**Crystals of space group P-4c2: lattice parameter c and volume per atom**

For 8 crystals of space group P-4c2, the lattice parameter c and volume per atom below were calculated with PBEsol in VASP.

| crystal | c (Å) | volume per atom (Å³) |
|---|---|---|
| Co2Si3 | 8.31 | 11.8 |
| Ru2Si3 | 8.85 | 13.6 |
| Os2Si3 | 8.88 | 14.0 |
| Ru2Ge3 | 9.23 | 15.1 |
| Co2Sn3 | 9.63 | 17.5 |
| Ru2Sn3 | 9.90 | 18.8 |
| Co2Pb3 | 10.08 | 19.6 |
| Ru2Pb3 | 10.27 | 20.7 |

The volume per atom ranges from 11.8 Å³ for Co2Si3 to 20.7 Å³ for Ru2Pb3. Sorting by lattice parameter c reproduces the order by volume per atom exactly.

The volume per atom grows at every step along Ru2Si3 13.6 Å³, Ru2Ge3 15.1 Å³, Ru2Sn3 18.8 Å³, Ru2Pb3 20.7 Å³, where one element moves down its group. The 3 crystals that contain silicon have a mean volume per atom of 13.1 Å³, the others one of 18.3 Å³.